Elastic constant C44, longitudinal speed of sound, shear modulus and Debye temperature of crystals of space group Fd-3m

Here we turn to 12 crystals of space group Fd-3m. Their elastic constant C44, longitudinal speed of sound, shear modulus and Debye temperature, as calculated with PET-OMat-S in UPET, are listed in the table that follows.

| crystal | C44 (GPa) | longitudinal speed of sound (km/s) | shear modulus (GPa) | elastic Debye temperature (K) |
|---|---|---|---|---|
| Al2Si2O7 | 37.1 | 9.7 | 86 | 767.2 |
| Zr3N4 | 99.5 | 7.3 | 80 | 520.3 |
| La2V2O7 | 64.6 | 6.7 | 66 | 483.9 |
| RbAlO2 | 73.2 | 6.3 | 42 | 444.5 |
| Mg2Re2O7 | 69.7 | 6.0 | 70 | 468.0 |
| RbRe2O6 | 89.1 | 5.8 | 76 | 448.9 |
| Co | 91.0 | 5.7 | 78 | 444.4 |
| CsAlO2 | 73.8 | 5.7 | 46 | 404.7 |
| Zn2Re2O7 | 59.6 | 5.5 | 64 | 417.6 |
| Hf3N4 | 105.7 | 5.5 | 79 | 385.7 |
| Hg2Re2O7 | 97.1 | 5.3 | 84 | 403.2 |
| KOs2S6 | 28.0 | 4.4 | 27 | 277.3 |

We can see a general tendency here: where the longitudinal speed of sound is higher, the Debye temperature is mostly higher as well. Looking closely, RbAlO2 and Mg2Re2O7 do not fit the pattern. The longitudinal speed of sound is 6.3 km/s for RbAlO2 and 6.0 km/s for Mg2Re2O7, while the Debye temperature is 444.5 K for RbAlO2 and 468.0 K for Mg2Re2O7, so the Debye temperature of RbAlO2 is lower. In the table, Al2Si2O7 has the highest Debye temperature and KOs2S6 the lowest, with values of 767.2 K and 277.3 K respectively.